### Elastic constant C44 and volume per atom for a set of crystals that contain yttrium

The table below lists the calculated elastic constant C44 and volume per atom of 14 crystals that contain yttrium. All values were obtained with PBE in VASP. Calculations of this kind do not show whether all of these crystals can be made, and some of them exist only on paper.

```json
[
  {"crystal": "LaYAl2O6 (P4/mmm)", "C44 (GPa)": 146, "volume per atom (Å³)": 10.7},
  {"crystal": "YTi3N4 (Pm-3m)", "C44 (GPa)": 141, "volume per atom (Å³)": 10.9},
  {"crystal": "YTiO3 (cubic perovskite)", "C44 (GPa)": 37, "volume per atom (Å³)": 11.7},
  {"crystal": "YSc2InN4 (P4/mmm)", "C44 (GPa)": 121, "volume per atom (Å³)": 12.8},
  {"crystal": "YSc2In2N5 (I4mm)", "C44 (GPa)": 119, "volume per atom (Å³)": 12.9},
  {"crystal": "LuYO3 (P-3m1)", "C44 (GPa)": 82, "volume per atom (Å³)": 13.2},
  {"crystal": "LuYV2O8 (I-4m2)", "C44 (GPa)": 45, "volume per atom (Å³)": 13.3},
  {"crystal": "YInN2 (I4_1/amd)", "C44 (GPa)": 109, "volume per atom (Å³)": 14.0},
  {"crystal": "Y2InN3 (P-3m1)", "C44 (GPa)": 72, "volume per atom (Å³)": 14.1},
  {"crystal": "YGaN2 (P3m1)", "C44 (GPa)": 31, "volume per atom (Å³)": 15.1},
  {"crystal": "K2NaYF6 (Fm-3m)", "C44 (GPa)": 14, "volume per atom (Å³)": 17.5},
  {"crystal": "Y2ZnPt (P4/mmm)", "C44 (GPa)": 38, "volume per atom (Å³)": 22.2},
  {"crystal": "YZn (CsCl type)", "C44 (GPa)": 43, "volume per atom (Å³)": 22.9},
  {"crystal": "Y2CdSe4 (spinel)", "C44 (GPa)": 23, "volume per atom (Å³)": 29.4}
]
```

Of all entries, K2NaYF6 shows the lowest elastic constant C44, 14 GPa, and LaYAl2O6 the highest, 146 GPa. When the crystals are compared pairwise, the one with the higher elastic constant C44 mostly has the smaller volume per atom. Against this trend, YInN2 has a higher elastic constant C44 than YTiO3 (109 GPa versus 37 GPa), and still the volume per atom of YInN2 is larger: 14.0 Å³ against 11.7 Å³. A further exception appears for YZn and YGaN2. Here YZn has a higher elastic constant C44, 43 GPa compared with 31 GPa, but a volume per atom that is larger, 22.9 Å³ compared with 15.1 Å³.